# Mean nearest-neighbour distance and surface energy of films that contain tungsten

Listed are 10 films that contain tungsten and their mean nearest-neighbour distance and surface energy. The calculations used PET-OMat-S and were carried out in UPET.

| crystal | crystal structure | film | mean nearest-neighbour distance (Å) | surface energy (J/m²) |
|---|---|---|---|---|
| TiWN2(10-10) | P-3m1 | 7.3 Å | 2.096 | 1.649 |
| W2Mo(010) | Fmmm | 6.8 Å | 2.683 | 3.090 |
| Rh2WO6(001) | P4_2/mnm | 18.0 Å | 1.957 | 1.432 |
| Ta2WMoSi8(010) | Cmm2 | 8.0 Å | 2.551 | 2.065 |
| WMoSi4(100) | Cmmm | 11.2 Å | 2.554 | 2.010 |
| WP(100) | Pnma | 5.7 Å | 2.454 | 2.118 |
| HfCrW2N2(110) | P4mm | 4.3 Å | 2.094 | 1.717 |
| ZrHfWN3(010) | Imm2 | 6.7 Å | 2.174 | 1.010 |
| Ta2WSi6(001) | C222 | 6.5 Å | 2.573 | 1.972 |
| WN(10-10) | wurtzite | 7.5 Å | 1.989 | 1.198 |

The mean nearest-neighbour distance is largest for W2Mo(010), at 2.683 Å, and smallest for Rh2WO6(001), at 1.957 Å. Where the mean nearest-neighbour distance is larger, the surface energy is mostly higher too. Not every crystal fits. Ta2WSi6(001) has the larger mean nearest-neighbour distance (2.573 Å, against 2.454 Å for WP(100)) but the lower surface energy (1.972 J/m², against 2.118 J/m²).